For 14 point defects in crystals that contain scandium, defect formation energy, outward shift of the neighbours and density of states near the Fermi level were calculated with r2SCAN using the unnamed code. The results are tabulated below.

| crystal | crystal structure | defect | defect formation energy (eV) | mean outward shift of neighbours (Å) | DOS within 0.4 eV of the Fermi level (states/eV per atom) |
|---|---|---|---|---|---|
| Sc8Se | P-62m | Sc vacancy (13-fold site), cell of 26 atoms | 1.8 | -0.01 | 1.141 |
| MgSc | CsCl type | Mg-on-Sc antisite, cell of 32 atoms | 0.1 | -0.01 | 0.968 |
| Sc7P3 | P6_3mc | P vacancy, cell of 39 atoms | 0.7 | -0.03 | 0.929 |
| ScInCu | P6_3/mmc | Cu vacancy, cell of 35 atoms | 1.0 | -0.10 | 0.651 |
| LiSc2Co | Heusler | Sc-on-Li antisite, cell of 32 atoms | 0.7 | 0.10 | 0.640 |
| Sc5Ta5Ge6 | Pm | Ta vacancy (site 1 of 4), cell of 31 atoms | 1.9 | -0.07 | 0.565 |
| ScMnAsO | P4/nmm | O vacancy, cell of 31 atoms | 5.6 | 0.15 | 0.472 |
| Sc4Ir7Si6 | Im-3m | Ir vacancy (6-fold site), cell of 33 atoms | 5.7 | 0.10 | 0.442 |
| Sc8N5 | R-3m | Sc vacancy (site 3 of 4), cell of 51 atoms | 5.1 | 0.13 | 0.417 |
| Sc8ZrN6 | R-3 | Zr-on-Sc antisite (3-fold site), cell of 30 atoms | 0.5 | 0.02 | 0.369 |
| LaScPd6 | P4/mmm | Pd vacancy (next to 8 Pd and 4 Sc), cell of 31 atoms | 1.9 | -0.04 | 0.335 |
| Y2Sc3N5 | R-3m | Y vacancy, cell of 39 atoms | 9.3 | 0.14 | 0.274 |
| ThSc3As4 | Pm-3m | Th vacancy, cell of 31 atoms | 4.1 | -0.09 | 0.193 |
| ScN | rock salt | Sc vacancy, cell of 53 atoms | 10.2 | 0.14 | 0.180 |

Crystals with a higher defect formation energy mostly have a lower density of states near the Fermi level. The trend does not hold for the Sc vacancy in Sc8Se and the Zr-on-Sc antisite in Sc8ZrN6. With 1.8 eV against 0.5 eV, the defect formation energy of the Sc vacancy in Sc8Se is higher, while its density of states near the Fermi level, 1.141 states/eV per atom against 0.369 states/eV per atom, is higher. Of the crystals listed, the Sc vacancy in Sc8Se has the highest density of states near the Fermi level (1.141 states/eV per atom) and the Sc vacancy in ScN the lowest density of states near the Fermi level (0.180 states/eV per atom).